Band gap and formation energy of selected crystals of space group Pmm2 that contain chlorine

The band gap and formation energy of 15 crystals of space group Pmm2 that contain chlorine were determined by PBE+D3(BJ) calculations in GPAW and are presented below. The mean atomic mass listed in the table is derived from the composition rather than from the calculations.

| crystal | band gap (eV) | mean atomic mass (u) | formation energy (eV/atom) |
|---|---|---|---|
| TiZnCl2O2 | 2.225 | 36.0 | −1.991 |
| TiCdCl2O2 | 2.135 | 43.9 | −1.894 |
| In2BrClO2 | 2.120 | 62.8 | −1.432 |
| Zr2BrN2Cl | 1.827 | 54.3 | −1.845 |
| CaTiCl2O2 | 1.493 | 31.8 | −2.550 |
| TiSnN2Cl2 | 1.414 | 44.2 | −0.864 |
| Cd2Hg2I5Cl3 | 1.258 | 113.9 | −0.802 |
| ZrTiN2Cl2 | 1.024 | 39.7 | −1.723 |
| HfTiN2Cl2 | 0.981 | 54.2 | −1.726 |
| Ti2BrN2Cl | 0.603 | 39.9 | −1.552 |
| Ni2PBr2Cl | 0.000 | 57.3 | −0.367 |
| CuRuPCl | 0.000 | 57.8 | 0.105 |
| V2BrClO2 | 0.000 | 41.5 | −1.729 |
| FeCuPCl | 0.000 | 46.5 | −0.055 |
| ZrMoPCl | 0.000 | 63.4 | −0.760 |

With formation energy values of −1.726 eV/atom and −1.729 eV/atom, HfTiN2Cl2 and V2BrClO2 are nearly matched, yet their band gap is 0.981 eV and 0.000 eV, respectively. A higher formation energy is, for the most part, accompanied by a smaller band gap. One departure from the trend concerns Cd2Hg2I5Cl3 and V2BrClO2: the formation energy of Cd2Hg2I5Cl3 is higher (−0.802 eV/atom versus −1.729 eV/atom), yet its band gap (1.258 eV) is larger than that of V2BrClO2 (0.000 eV).

Calculations of this kind do not establish whether all of these crystals can be synthesised, and some of them exist only as hypothetical structures.